# Mean nearest-neighbour distance and density of crystals of 5 elements

For 12 crystals of 5 elements, the table gives mean nearest-neighbour distance and density as calculated with PET-MAD-S 1.6 in UPET 0.3.1. Only the formula is needed for the mean atomic mass, so this column is not a calculated result.

```
crystal,structure,mean nearest-neighbour distance (Å),density (g/cm³),mean atomic mass (u)
KPTeH2O3,Cm,1.553,3.080,30.96
NaLiAsPN4,I-4,1.817,3.667,23.98
BaSrHfTiO6,F-43m,2.160,6.853,54.73
Zr4TaNbMo2N8,Fmm2,2.210,8.835,58.92
Cu3AgGe4P4S4,R3m,2.235,4.466,52.57
AlGaIn2B2As6,Cm,2.247,5.250,66.46
AlGa5As3P2N,Cm,2.251,4.777,56.36
Hg2GeSnAs3P,P1,2.470,6.743,106.03
ZnCd3TeSeS2,Pm,2.523,5.195,84.16
Ge2SnPbAs2P2,Cm,2.558,6.434,85.37
Mg3CdTe2SeS,Pmm2,2.606,3.915,68.94
AlGa2Cd3Sb3Te3,Cm,2.709,5.408,104.31
```

At the top of the range, AlGa2Cd3Sb3Te3 reaches a mean nearest-neighbour distance of 2.709 Å. At the bottom stands KPTeH2O3 with 1.553 Å. The mean atomic mass and the mean nearest-neighbour distance tend to rise together: a crystal whose mean atomic mass is higher usually has a larger mean nearest-neighbour distance. Hg2GeSnAs3P runs against this: its mean atomic mass is higher than that of Mg3CdTe2SeS (106.03 u against 68.94 u), yet its mean nearest-neighbour distance, 2.470 Å, is smaller than the 2.606 Å of Mg3CdTe2SeS.